The bulk modulus and Young's modulus shown for these 8 crystals of space group Pmm2 are calculated values, obtained with MACE-MPA-0 in MACE.

```json
[
  {"crystal": "Zr2HfTaNb4W4", "bulk modulus (GPa)": 178.3, "Young's modulus (GPa)": 177.45},
  {"crystal": "TaAl3Co6Ni2", "bulk modulus (GPa)": 179.4, "Young's modulus (GPa)": 174.92},
  {"crystal": "MnFeW2Si4", "bulk modulus (GPa)": 151.2, "Young's modulus (GPa)": 171.45},
  {"crystal": "Re3Mo", "bulk modulus (GPa)": 278.3, "Young's modulus (GPa)": 128.98},
  {"crystal": "Fe3Cu5", "bulk modulus (GPa)": 134.8, "Young's modulus (GPa)": 128.69},
  {"crystal": "CoCu5Sn2", "bulk modulus (GPa)": 116.8, "Young's modulus (GPa)": 106.03},
  {"crystal": "CsYSO", "bulk modulus (GPa)": 38.6, "Young's modulus (GPa)": 21.04},
  {"crystal": "SnPb7", "bulk modulus (GPa)": 25.0, "Young's modulus (GPa)": 8.81}
]
```

- Of all the crystals listed, Zr2HfTaNb4W4 has the highest Young's modulus (177.45 GPa) and SnPb7 the lowest Young's modulus (8.81 GPa).
- Crystals with a higher bulk modulus tend to have a higher Young's modulus as well.
- One pair that goes against it is Re3Mo and Zr2HfTaNb4W4. Although Re3Mo has the higher bulk modulus, 278.3 GPa compared with 178.3 GPa, its Young's modulus of 128.98 GPa is lower than the 177.45 GPa of Zr2HfTaNb4W4.